### Data for crystals with the wurtzite structure: band gaps

The table below lists the band gaps of 7 crystals with the wurtzite structure, as I calculated them with PW91 in ABINIT. For the structures I relied on a prior relaxation with PBEsol. The column with the mean atomic mass is taken from the formula, not from the calculations.

\begin{tabular}{lrr}
\hline
crystal & mean atomic mass (u) & band gap (eV) \\
\hline
SiC & 20.05 & 2.3 \\
BN & 12.41 & 5.3 \\
CdS & 72.23 & 1.2 \\
CdTe & 120.00 & 0.7 \\
CdO & 64.20 & 0.0 \\
AlAs & 50.95 & 1.7 \\
CdSe & 95.69 & 0.6 \\
\hline
\end{tabular}

I find that a larger band gap usually goes with a lower mean atomic mass here. I note CdTe and CdO as one departure from the rule. The band gap of CdTe (0.7 eV) is larger than that of CdO (0.0 eV), and still its mean atomic mass, 120.00 u, is higher than 64.20 u. The 4 crystals that contain cadmium have a mean band gap of 0.6 eV, the others one of 3.1 eV. In this table the largest band gap belongs to BN, with 5.3 eV, and the smallest band gap to CdO, with 0.0 eV.